# Calculated values of longitudinal speed of sound, mean nearest-neighbour distance and Debye temperature across crystals of space group R3m that contain oxygen

For 14 crystals of space group R3m that contain oxygen, the longitudinal speed of sound, mean nearest-neighbour distance and Debye temperature were calculated with MACE-MPA-0 using MACE, and the results are collected in the table below.

| crystal | longitudinal speed of sound (km/s) | mean nearest-neighbour distance (Å) | elastic Debye temperature (K) |
|---|---|---|---|
| Sn4SeSO6 | 4.7 | 2.22 | 326.9 |
| SrZrO2 | 5.4 | 2.16 | 326.0 |
| SrHfO2 | 3.8 | 2.14 | 233.3 |
| Mg4Zn3O7 | 7.4 | 2.13 | 633.5 |
| Y2ZnO4 | 6.1 | 2.12 | 407.0 |
| CaHfO2 | 3.9 | 2.12 | 224.6 |
| ScZnInO4 | 6.2 | 2.06 | 438.2 |
| SrTiO2 | 5.4 | 2.06 | 350.2 |
| ScSbO3 | 5.4 | 2.05 | 375.6 |
| CdCuO2 | 4.5 | 2.04 | 239.7 |
| MgRh4O8 | 5.1 | 2.01 | 321.3 |
| Mg2Zn5O7 | 6.3 | 2.00 | 443.3 |
| MgGa2O4 | 7.1 | 1.96 | 578.6 |
| Al4Bi3AsO12 | 4.8 | 1.92 | 333.2 |

On the whole, the Debye temperature tends to rise with the longitudinal speed of sound. SrZrO2 and Al4Bi3AsO12 go against this tendency. SrZrO2 has the higher longitudinal speed of sound (5.4 km/s against 4.8 km/s), yet its Debye temperature is lower (326.0 K against 333.2 K). Along SrTiO2 350.2 K, SrZrO2 326.0 K, SrHfO2 233.3 K, one element moves down its group and the Debye temperature falls at each step. The 4 crystals that contain magnesium have a mean Debye temperature of 494.2 K, compared with 325.5 K for the rest. The highest Debye temperature in the table belongs to Mg4Zn3O7, at 633.5 K, and the lowest to CaHfO2, at 224.6 K.